### Films with (001) faces and their mean nearest-neighbour distance, ionisation energy and electron affinity

Below are 7 films with (001) faces. The columns give their mean nearest-neighbour distance, ionisation energy and electron affinity. These values come from PBE calculations in SIESTA 5.4.2.

| crystal | crystal structure | film | mean nearest-neighbour distance (Å) | ionisation energy (eV) | electron affinity (eV) |
|---|---|---|---|---|---|
| CsI(001) | rock salt | 15.6 Å | 3.847 | 5.16 | 1.08 |
| BaWO4(001) | I4_1/a | 9.7 Å | 1.962 | 6.57 | 2.15 |
| Ba2SnO4(001) | I4/mmm | 19.9 Å | 2.282 | 3.29 | 1.12 |
| TaAlO4(001) | C2/m | 6.2 Å | 1.882 | 6.82 | 2.55 |
| ZrO2(001) | P4_2/mnm | 8.1 Å | 2.022 | 4.89 | 2.00 |
| NaLuO2(001) | I4_1/amd | 10.1 Å | 2.231 | 4.17 | 1.06 |
| MgO(001) | rock salt | 17.0 Å | 2.132 | 5.05 | 1.22 |

The largest electron affinity belongs to TaAlO4(001), with 2.55 eV. The smallest belongs to NaLuO2(001), with 1.06 eV. Crystals with a larger mean nearest-neighbour distance mostly have a smaller electron affinity. This is a tendency, not a strict rule. CsI(001) and NaLuO2(001) go against this tendency. CsI(001) has the larger mean nearest-neighbour distance, 3.847 Å against 2.231 Å. Yet its electron affinity is larger, 1.08 eV against 1.06 eV.